**Computed formation energy, density and mean nearest-neighbour distance of crystals that contain indium**

Below are the formation energy, density and mean nearest-neighbour distance of 8 crystals that contain indium. All values were calculated with PBEsol using VASP 6.6.1.

```
crystal	structure	formation energy (eV/atom)	density (g/cm³)	mean nearest-neighbour distance (Å)
InAu4Sb	R3	-0.05	14.392	2.817
In4Ag3	I4/mmm	0.00	8.704	2.976
GaIn5N6	R3	-0.11	6.838	2.066
Ti2InN	P6_3/mmc	-1.23	6.645	2.298
AgInTe2	P-4m2	-0.21	6.009	2.757
In4As3P	I2_12_12_1	-0.20	5.396	2.596
Li2InAs	P4/mmm	-0.38	4.872	2.763
Al2InN3	P3m1	-0.91	4.835	1.922
```

Crystals with a higher formation energy mostly have a higher density as well. Compared with Ti2InN, In4As3P has the higher formation energy (-0.20 eV/atom against -1.23 eV/atom), yet its density, at 5.396 g/cm³ against 6.645 g/cm³, is lower. With 0.00 eV/atom, In4Ag3 has the highest formation energy listed, while Ti2InN has the lowest at -1.23 eV/atom. A mean formation energy of -0.75 eV/atom is found for the 3 crystals that contain nitrogen, against -0.17 eV/atom for the others.